For 7 crystals of space group P2/m that contain silicon, lattice parameter b and density were computed with Quantum ESPRESSO 7.5 at the PBE level and are collected below. Unlike the other columns, the mean atomic mass comes from the formula alone.

| crystal | b (Å) | density (g/cm³) | mean atomic mass (u) |
|---|---|---|---|
| MgZnSi2O6 | 2.862 | 4.1 | 24.2 |
| Zr3SiO8 | 3.166 | 5.0 | 35.8 |
| Ti4Si3Ge | 3.650 | 4.8 | 43.5 |
| Ti3SiO8 | 2.895 | 4.1 | 25.0 |
| Hf3SiO8 | 3.147 | 8.2 | 57.6 |
| CoIr2RuSi8 | 3.879 | 7.2 | 64.1 |
| LaAlAu3Si | 4.449 | 10.9 | 130.8 |

Across the set, lattice parameter b spans 2.862 Å (MgZnSi2O6) to 4.449 Å (LaAlAu3Si). A higher mean atomic mass mostly goes with a larger lattice parameter b, though not in every case. This does not hold for Hf3SiO8 and Zr3SiO8: Hf3SiO8 has the higher mean atomic mass (57.6 u against 35.8 u), but its lattice parameter b is smaller (3.147 Å against 3.166 Å). Lattice parameter b is not monotonic along Ti3SiO8 2.895 Å, Zr3SiO8 3.166 Å, Hf3SiO8 3.147 Å, where a single element moves down its group.